The table lists maximum atomic spin moment and maximum gap near the Fermi level for 11 point defects in crystals that contain phosphorus, calculated with LAK in VASP 6.6.1. These calculations start from structures relaxed with PBEsol.

```
crystal     crystal structure                                                               defect  max. spin moment of an atom (μB)  max. gap near the Fermi level (eV)
Ti4PbP6O24                R-3                           Ti vacancy (site 2 of 2), cell of 34 atoms                              0.58                                2.48
Au3PS3                    R3c                                          P vacancy, cell of 27 atoms                              0.38                                1.04
AlIn3As3P                P3m1                           In vacancy (site 1 of 3), cell of 31 atoms                              0.35                                0.94
Na3AlP2                  Ibam                                         Al vacancy, cell of 23 atoms                              0.30                                1.61
Ca3PI3                 I4_132                                           Te-doped, cell of 28 atoms                              0.28                                2.12
AlIn4AsP4                 R3m                                    As interstitial, cell of 31 atoms                              0.23                                0.47
Al4Sb3P                 P-43m                                    Sb interstitial, cell of 33 atoms                              0.20                                0.45
Al4SbAs2P                  Pm                                    As interstitial, cell of 33 atoms                              0.18                                0.70
Al2PN                    P3m1  P vacancy, −2% biaxial strain in the (0001) plane, cell of 35 atoms                              0.14                                0.41
GaP               zinc blende                                     P interstitial, cell of 33 atoms                              0.12                                0.91
Al6Sb3As2P               P31m           P-on-Al antisite (next to 1 As and 3 Sb), cell of 36 atoms                              0.00                                0.29
```

The largest maximum gap near the Fermi level in the table belongs to the Ti vacancy in Ti4PbP6O24 (2.48 eV), the smallest to the P-on-Al antisite in Al6Sb3As2P (0.29 eV). Crystals with a larger maximum atomic spin moment mostly have a larger maximum gap near the Fermi level as well. The Sb interstitial in Al4Sb3P and the P interstitial in GaP go against this tendency. The Sb interstitial in Al4Sb3P has the larger maximum atomic spin moment (0.20 μB against 0.12 μB), yet its maximum gap near the Fermi level is smaller: 0.45 eV against 0.91 eV. The 7 crystals that contain aluminium have a mean maximum gap near the Fermi level of 0.70 eV. The others average 1.64 eV.